The maximum zone-centre phonon frequency without LO shift and Drude plasma energy of 8 crystals of three elements are listed in the table below. All values were calculated with PBE in VASP 6.6.1.

| crystal | max. phonon at Γ, no LO shift (cm⁻¹) | Drude plasma energy (eV) |
|---|---|---|
| MgNi3C (Pm-3m) | 567.84 | 3.279 |
| Mn2FeSi (Heusler) | 355.05 | 3.284 |
| ZrWSi (P3m1) | 415.54 | 3.866 |
| AlCoCu (half-Heusler) | 293.51 | 4.018 |
| TiGa2Ag (Heusler) | 190.18 | 4.493 |
| Al2CuPt (Cm) | 350.14 | 5.933 |
| NiPtRu2 (P3m1) | 273.15 | 6.111 |
| Cd2AgRh (Heusler) | 153.99 | 6.330 |

The maximum zone-centre phonon frequency without LO shift is highest for MgNi3C (567.84 cm⁻¹) and lowest for Cd2AgRh (153.99 cm⁻¹). Crystals with a higher maximum zone-centre phonon frequency without LO shift tend to have a lower Drude plasma energy. One deviation is seen for ZrWSi compared with Mn2FeSi: the maximum zone-centre phonon frequency without LO shift is higher for ZrWSi (415.54 cm⁻¹) than for Mn2FeSi (355.05 cm⁻¹), whereas the Drude plasma energy of ZrWSi (3.866 eV) is higher than that of Mn2FeSi (3.284 eV). A similar maximum zone-centre phonon frequency without LO shift does not imply a similar Drude plasma energy, as shown by Mn2FeSi (355.05 cm⁻¹, 3.284 eV) and Al2CuPt (350.14 cm⁻¹, 5.933 eV).